# Distance to the site's neighbours and change in volume per atom for a set of sodium-doped crystals

The following table contains calculated values of the distance to the site's neighbours and change in volume per atom for 8 sodium-doped crystals. The calculations were carried out in GPAW with PBEsol.

```
crystal  crystal structure                      defect  mean distance to neighbours (Å)  change in volume (%)
SrAl4               I4/mmm  Na-doped, cell of 25 atoms                             3.46                 -0.76
Li2S          antifluorite  Na-doped, cell of 48 atoms                             2.61                  1.67
CaB6                 Pm-3m  Na-doped, cell of 28 atoms                             3.04                  0.29
In                     bcc  Na-doped, cell of 32 atoms                             3.29                 -0.03
CaCl2                 Pnnm  Na-doped, cell of 24 atoms                             2.76                  0.30
LiC                   Immm  Na-doped, cell of 32 atoms                             2.50                  3.38
KLiTe               P4/nmm  Na-doped, cell of 24 atoms                             3.42                 -1.63
SrGaGeH               P3m1  Na-doped, cell of 36 atoms                             2.42                  0.05
```

Crystals with a larger change in volume per atom mostly have a smaller distance to the site's neighbours. This does not hold for Na-doped Li2S and Na-doped SrGaGeH. The change in volume per atom of Na-doped Li2S is larger (1.67 % against 0.05 %), but its distance to the site's neighbours is larger (2.61 Å against 2.42 Å). Na-doped SrAl4 is found to have the largest distance to the site's neighbours in the table (3.46 Å), while Na-doped SrGaGeH has the smallest (2.42 Å).